### Calculated ionisation energy, band gap and electron affinity of films with (11-20) faces that contain phosphorus

The ionisation energy, band gap and electron affinity of 16 films with (11-20) faces that contain phosphorus are given in the table below. None of these values is measured: each was calculated with HSE06@PBE in GPAW. The geometries come from an earlier relaxation with PBE.

| crystal | crystal structure | film | ionisation energy (eV) | band gap (eV) | electron affinity (eV) |
|---|---|---|---|---|---|
| Al2GaP3(11-20) | P3m1 | 3.9 Å | 6.4 | 2.9 | 3.45 |
| AlGaIn2P4(11-20) | P3m1 | 4.0 Å | 6.2 | 2.8 | 3.44 |
| AlGa2As2P(11-20) | P3m1 | 4.0 Å | 5.9 | 2.5 | 3.38 |
| In3AsP2(11-20) | P3m1 | 4.3 Å | 5.7 | 2.3 | 3.33 |
| Mg2PCl(11-20) | P3m1 | 11.9 Å | 5.5 | 2.3 | 3.18 |
| AlBPN(11-20) | P3m1 | 11.1 Å | 5.4 | 2.3 | 3.15 |
| Ga2AsP(11-20) | P3m1 | 7.9 Å | 5.7 | 2.2 | 3.55 |
| InP(11-20) | wurtzite | 6.3 Å | 5.9 | 1.9 | 3.98 |
| Ga2SbP(11-20) | – | 8 Å, Sb at the surface | 5.3 | 1.8 | 3.46 |
| Al2AsP(11-20) | P3m1 | 5.9 Å | 6.0 | 1.8 | 4.20 |
| BP(11-20) | wurtzite | 11.2 Å | 5.8 | 1.6 | 4.17 |
| Li4CdP2(11-20) | R-3m | 10.9 Å | 4.8 | 1.5 | 3.30 |
| GaAlP2(11-20) | R3m | 5.8 Å | 6.0 | 1.2 | 4.81 |
| K4ZnP2(11-20) | R-3m | 11.3 Å | 3.1 | 1.2 | 2.00 |
| B2PN(11-20) | P3m1 | 4.3 Å | 5.9 | 1.0 | 4.87 |
| K2Pb2SbP(11-20) | P3m1 | 8.9 Å | 3.8 | 0.7 | 3.09 |

On the whole, crystals with a higher ionisation energy also have a larger electron affinity, although the pattern is not perfect. Al2GaP3(11-20) and B2PN(11-20) are a case where the tendency fails, since Al2GaP3(11-20) has the higher ionisation energy (6.4 eV compared with 5.9 eV) but an electron affinity that is smaller (3.45 eV compared with 4.87 eV).

The electron affinity is largest for B2PN(11-20), at 4.87 eV, and smallest for K4ZnP2(11-20), at 2.00 eV. AlGa2As2P(11-20) and GaAlP2(11-20) have almost the same ionisation energy (5.9 eV and 6.0 eV), but their electron affinity differs clearly, at 3.38 eV and 4.81 eV.